I calculated the maximum shift of a host atom, outward shift of the neighbours and defect formation energy of 10 point defects in crystals that contain lead with PET-OMat-S+D3(BJ) in UPET, and the table below lists the results.

| crystal | crystal structure | defect | max. shift of a host atom (Å) | mean outward shift of neighbours (Å) | defect formation energy (eV) |
|---|---|---|---|---|---|
| SnPb2I4Br2 | P3m1 | I-on-Br antisite (next to 3 Sn), cell of 36 atoms | 0.12 | 0.08 | 0.34 |
| Au2Pb | cubic Laves | Pb vacancy, cell of 23 atoms | 0.25 | −0.06 | 1.10 |
| Li2MgPb | P6_3/mmc | Li-on-Pb antisite, cell of 24 atoms | 0.13 | 0.00 | 1.67 |
| SnPb2I6 | P-3m1 | Sn vacancy, cell of 35 atoms | 0.14 | −0.04 | 2.25 |
| Si3PbC4 | Pmm2 | Pb vacancy, cell of 31 atoms | 0.81 | −0.23 | 2.36 |
| Pb2I3Cl | P3m1 | I vacancy (site 4 of 6), cell of 35 atoms | 0.17 | −0.14 | 2.55 |
| CdPbI4 | R-3m | I vacancy (next to 3 Cd), cell of 23 atoms | 0.29 | 0.26 | 2.67 |
| Si4PbC5 | R3m | Pb-on-Si antisite (site 4 of 4), cell of 30 atoms | 0.28 | 0.27 | 3.95 |
| NbAlPb2O6 | Pmm2 | Pb vacancy, cell of 29 atoms | 0.70 | 0.05 | 4.22 |
| PbF4 | I4/mmm | Pb vacancy, cell of 24 atoms | 1.65 | −0.42 | 11.94 |

- Where the defect formation energy is higher, the maximum shift of a host atom tends to be larger too, with some exceptions.
- An exception I find is the Pb-on-Si antisite in Si4PbC5, whose defect formation energy (3.95 eV) is higher than that of the Pb vacancy in Si3PbC4 (2.36 eV) while its maximum shift of a host atom (0.28 Å) is smaller than that of the Pb vacancy in Si3PbC4 (0.81 Å).
- Of all entries, the Pb vacancy in PbF4 comes out with the highest defect formation energy (11.94 eV), while the I-on-Br antisite in SnPb2I4Br2 has the lowest (0.34 eV).

I treat the defects as neutral and give their energies for atoms exchanged with the pure elements.